Results for point defects in crystals that contain barium: substitution energy, distance to the site's neighbours, density of states near the Fermi level and change in volume per atom

For 7 point defects in crystals that contain barium, the table gives the substitution energy, distance to the site's neighbours, density of states near the Fermi level and change in volume per atom as calculated with r2SCAN in VASP 6.6.1.

```
crystal   crystal structure                      defect  substitution energy (eV)  mean distance to neighbours (Å)  DOS within 0.4 eV of the Fermi level (states/eV per atom)  change in volume (%)
Ba3NaN             P6_3/mmc   C-doped, cell of 30 atoms                      2.78                            2.775                                                       0.69                   1.0
BaFe2AsP               I4mm   K-doped, cell of 25 atoms                      1.38                            3.651                                                       0.70                  -0.1
BaCu2As2             I4/mmm  Sb-doped, cell of 25 atoms                      0.34                            2.649                                                       0.43                   1.7
BaRh2As2             I4/mmm  Al-doped, cell of 25 atoms                      0.33                            2.431                                                       0.60                   0.4
BaMg2              P6_3/mmc  La-doped, cell of 36 atoms                      0.08                            3.826                                                       0.79                  -1.6
BaAlSi                P-6m2  La-doped, cell of 24 atoms                     -0.43                            3.483                                                       0.44                  -2.5
BaAl9Fe2             P6/mmm  Ni-doped, cell of 24 atoms                     -1.35                            2.475                                                       0.41                  -0.2
```

Of the crystals in the table, Sb-doped BaCu2As2 has the largest change in volume per atom, 1.7 %, and La-doped BaAlSi the smallest change in volume per atom, -2.5 %. A higher substitution energy is, for the most part, accompanied by a larger change in volume per atom. C-doped Ba3NaN and Sb-doped BaCu2As2 go against this tendency: C-doped Ba3NaN has the higher substitution energy of the two (2.78 eV against 0.34 eV), yet its change in volume per atom, 1.0 %, is smaller than that of Sb-doped BaCu2As2, 1.7 %. Averaged over the 3 crystals that contain arsenic, the change in volume per atom is 0.7 %. Over the remaining crystals it is -0.8 %. The defects are neutral, and their energies refer to atoms exchanged with the pure elements.